## Table of minimum direct gaps for crystals of 5 elements

For 8 crystals of 5 elements, the minimum direct gaps were calculated with HSE06@PBE using GPAW, and the results are given below. These calculations start from structures relaxed with another method, PBEsol. The mean atomic mass requires no calculation beyond the formula itself.

```json
[
  {"crystal": "SiGe2CN4O2 (P1)", "mean atomic mass (u)": 27.3, "minimum direct gap (eV)": 5.5},
  {"crystal": "SrCa2Zr2Nb2O12 (R-3m)", "mean atomic mass (u)": 38.3, "minimum direct gap (eV)": 4.2},
  {"crystal": "AlGaInB5N8 (Pm)", "mean atomic mass (u)": 23.6, "minimum direct gap (eV)": 4.0},
  {"crystal": "MgGa3InCdO8 (R3m)", "mean atomic mass (u)": 42.0, "minimum direct gap (eV)": 3.5},
  {"crystal": "RbAg3IBrCl2 (P4/mmm)", "mean atomic mass (u)": 85.8, "minimum direct gap (eV)": 3.2},
  {"crystal": "K4AgAuBiSb (Cm)", "mean atomic mass (u)": 99.0, "minimum direct gap (eV)": 1.8},
  {"crystal": "K4AgAuSbP (Cm)", "mean atomic mass (u)": 76.7, "minimum direct gap (eV)": 1.8},
  {"crystal": "MgAlGa3CdSe8 (R3m)", "mean atomic mass (u)": 71.8, "minimum direct gap (eV)": 1.5}
]
```

Where the mean atomic mass is higher, the minimum direct gap is usually smaller. RbAg3IBrCl2 has a higher mean atomic mass than MgAlGa3CdSe8 (85.8 u against 71.8 u), yet its minimum direct gap is larger: 3.2 eV against 1.5 eV. Of all entries, SiGe2CN4O2 has the largest minimum direct gap, 5.5 eV, and MgAlGa3CdSe8 the smallest, 1.5 eV.